Calculated values only: volume per atom and electron–phonon coupling constant of 18 crystals of two elements, obtained with the unnamed code at the PBEsol level. Mean atomic masses come from the formulas, not from the calculations.

```
crystal,structure,volume per atom (Å³),mean atomic mass (u),electron–phonon coupling λ
InPt7,Fm-3m,15.455,185.0,0.381
TaW2,I4/mmm,16.226,182.9,0.153
AgAu3,Pmm2,16.918,174.7,0.200
W7Mo,Pm-3,15.886,172.9,0.274
Ta2Co,I4/mcm,15.058,140.3,0.452
Ta2Mo3,R-3m,16.159,129.9,0.229
WMo2,I4/mmm,15.442,125.2,0.377
SnSb,I4mm,29.278,120.2,0.501
Ta4Al3,P6/mmm,16.350,115.0,0.882
Nb3Rh,Pm-3n,16.659,95.4,0.758
Zr2Ni,I4/mcm,17.687,80.4,0.727
Zr4O,Pm-3m,18.179,76.2,0.403
MgAg,CsCl type,17.715,66.1,0.232
SnP3,R-3m,20.163,52.9,0.442
Ni2Si,P-62m,10.684,48.5,0.198
TiB,Pnma,10.398,29.3,0.271
CaMg3,Fm-3m,25.478,28.2,0.303
MgB2,P6/mmm,9.482,15.3,0.606
```

The electron–phonon coupling constant ranges from 0.153 for TaW2 to 0.882 for Ta4Al3. Plotted against each other, mean atomic mass and electron–phonon coupling constant show no clear pattern for these crystals.